For 6 crystals that contain oxygen, the entropy at 298 K, bulk modulus, elastic constant C44 and Young's modulus were calculated with PBE in VASP 6.6.1 and are given in the table.

```
crystal	structure	entropy at 298 K (J/(K·mol of atoms))	bulk modulus (GPa)	C44 (GPa)	Young's modulus (GPa)
SrO	rock salt	28.3	85	54.3	137
PdO	P4_2/mmc	21.3	158	27.8	98
Na2O	antifluorite	25.7	45	24.0	74
AlCuO2	R-3m	16.8	168	38.0	205
ZnO	zinc blende	23.1	129	65.0	111
InCuO2	R-3m	24.8	120	18.2	98
```

The highest entropy at 298 K in the table belongs to SrO (28.3 J/(K·mol of atoms)), the lowest to AlCuO2 (16.8 J/(K·mol of atoms)). As a rule, a higher bulk modulus goes with a lower entropy at 298 K, though not in every case. Compare SrO with Na2O: bulk modulus 85 GPa against 45 GPa, entropy at 298 K 28.3 J/(K·mol of atoms) against 25.7 J/(K·mol of atoms). The bulk modulus of SrO is higher, yet its entropy at 298 K is higher.